Table of mean nearest-neighbour distance and electron affinity for sheets that contain bismuth

The table lists the mean nearest-neighbour distance and electron affinity of 6 sheets that contain bismuth, calculated with LDA in CP2K.

```
crystal                       form  mean nearest-neighbour distance (Å)  electron affinity (eV)
PbBi2Te4              single layer                                3.085                    4.51
Bi2Te3                    2 layers                                3.076                    4.68
YBiI6                     2 layers                                2.986                    3.73
Bi3SbTe3Se3           single layer                                2.892                    4.98
Bi2Se3        parallel, Se over Se                                2.874                    5.18
Bi2Sb4Te3Se6              2 layers                                2.861                    4.89
```

Crystals with a larger mean nearest-neighbour distance mostly have a smaller electron affinity. Compare PbBi2Te4 and YBiI6: the mean nearest-neighbour distance is 3.085 Å against 2.986 Å, the electron affinity 4.51 eV against 3.73 eV, so PbBi2Te4 combines a larger mean nearest-neighbour distance with an electron affinity that is larger. The largest mean nearest-neighbour distance belongs to PbBi2Te4, the smallest to Bi2Sb4Te3Se6.